## Volume per atom and density across crystals that contain oxygen

Here are volume per atom and density for 14 crystals that contain oxygen. None of these are measured. They were calculated with SevenNet-l3i5 in SevenNet. Unlike the other columns, the mean atomic mass is not computed. The formula gives it.

| crystal | structure | mean atomic mass (u) | volume per atom (Å³) | density (g/cm³) |
|---|---|---|---|---|
| MgV2O4 | Imma | 27.17 | 11.18 | 4.04 |
| ScGa2InO6 | R3 | 39.52 | 11.28 | 5.82 |
| Sr3NbAlO7 | I4mm | 41.23 | 13.68 | 5.00 |
| Sr2NbRuO6 | P4/mmm | 46.52 | 13.18 | 5.86 |
| Ca2NbBiO6 | P4/mmm | 47.80 | 15.18 | 5.23 |
| ScTiGa2O6 | R3 | 32.83 | 10.77 | 5.06 |
| YbWSnO6 | P4mm | 63.51 | 13.85 | 7.62 |
| Pd3Bi2O2 | R-3m | 109.89 | 18.99 | 9.61 |
| Al3BiAs2O12 | C2 | 35.10 | 15.17 | 3.84 |
| BaZr2SnO6 | Pmm2 | 53.45 | 15.35 | 5.78 |
| Zn2As2O7 | C2/m | 35.69 | 12.47 | 4.75 |
| MnO2 | P4_2nm | 28.98 | 9.73 | 4.95 |
| GaInP2N4O2 | P1 | 33.45 | 12.83 | 4.33 |
| Sr3ZrTi2O9 | P4/mmm | 39.59 | 13.18 | 4.99 |

As a rule, a higher mean atomic mass comes with a higher density. The rule is not strict. Al3BiAs2O12 and MnO2 are one exception. The mean atomic mass of Al3BiAs2O12 is higher (35.10 u against 28.98 u). But its density is lower (3.84 g/cm³ against 4.95 g/cm³).

Density is mean atomic mass divided by volume per atom. Al3BiAs2O12 has the heavier atoms, but also the larger volume per atom: 15.17 Å³ against 9.73 Å³ for MnO2. The volume wins, and Al3BiAs2O12 is less dense. Pd3Bi2O2 has the highest density, at 9.61 g/cm³. Al3BiAs2O12 has the lowest, at 3.84 g/cm³.